The table lists the lattice thermal conductivity at 300 K and minimum optical phonon frequency of 12 crystals of two elements. All values were calculated with r2SCAN in the unnamed code.

| crystal | structure | lattice thermal conductivity at 300 K (W/(m K)) | min. optical phonon at Γ (cm⁻¹) |
|---|---|---|---|
| BaSe3 | Cmcm | 1 | 46.67 |
| Si7Ge5 | P3m1 | 55 | 52.44 |
| BaSe3 | P-42_1m | 1 | 57.67 |
| Ge5Sn | Imm2 | 28 | 66.81 |
| Ga3Fe | P4_2/mnm | 6 | 67.28 |
| Si7Sn | Amm2 | 50 | 69.64 |
| GaN | P4_2/mnm | 148 | 81.41 |
| InN | wurtzite | 131 | 86.90 |
| GaN | R3m | 164 | 90.29 |
| Si4Ge | C2/m | 58 | 100.88 |
| CoAs2 | P2_1/c | 28 | 106.17 |
| AlN | wurtzite | 333 | 249.33 |

The lattice thermal conductivity at 300 K tends to be higher in crystals whose minimum optical phonon frequency is higher. An exception is CoAs2. Its minimum optical phonon frequency is higher than that of GaN (P4_2/mnm) (106.17 cm⁻¹ against 81.41 cm⁻¹), but its lattice thermal conductivity at 300 K is lower: 28 W/(m K) against 148 W/(m K). The mean lattice thermal conductivity at 300 K is 194 W/(m K) over the 4 crystals that contain nitrogen and 28 W/(m K) over the remaining ones.